### Computed values of mean nearest-neighbour distance, basal-plane phonon-limited resistivity at 300 K, electron mean free path at 300 K and density: crystals that contain nickel

Values of mean nearest-neighbour distance, basal-plane phonon-limited resistivity at 300 K, electron mean free path at 300 K and density are given for 10 crystals that contain nickel. All were calculated with r2SCAN in the unnamed plane-wave code.

| crystal | structure | mean nearest-neighbour distance (Å) | basal-plane phonon-limited resistivity at 300 K (μΩ cm) | electron mean free path at 300 K (nm) | density (g/cm³) |
|---|---|---|---|---|---|
| NbAl5Ni4 | P4/mmm | 2.513 | 10.79 | 12 | 6.05 |
| NiTeSe | P3m1 | 2.472 | 23.00 | 8 | 7.10 |
| AlNi2Cu | P4/mmm | 2.478 | 10.76 | 21 | 7.70 |
| In3NiCu | P3m1 | 2.633 | 6.24 | 24 | 8.49 |
| NiAuSnSb | P3m1 | 2.640 | 10.86 | 10 | 10.35 |
| Al3NiCuRu | P4mm | 2.525 | 11.59 | 11 | 6.63 |
| Ni3Sb | P6_3/mmc | 2.566 | 25.52 | 6 | 9.85 |
| NiPtGe | P4/nmm | 2.391 | 10.45 | 26 | 13.31 |
| NbNi2Rh | P4/mmm | 2.613 | 9.15 | 54 | 10.07 |
| Ni4Mo | I4/m | 2.507 | 38.75 | 4 | 9.70 |

- The electron mean free path at 300 K is longest for NbNi2Rh (54 nm) and shortest for Ni4Mo (4 nm).
- Crystals with a higher basal-plane phonon-limited resistivity at 300 K tend to have a shorter electron mean free path at 300 K.
- An exception is Al3NiCuRu: its basal-plane phonon-limited resistivity at 300 K is higher than that of NiAuSnSb (11.59 μΩ cm against 10.86 μΩ cm), but its electron mean free path at 300 K is longer (11 nm against 10 nm).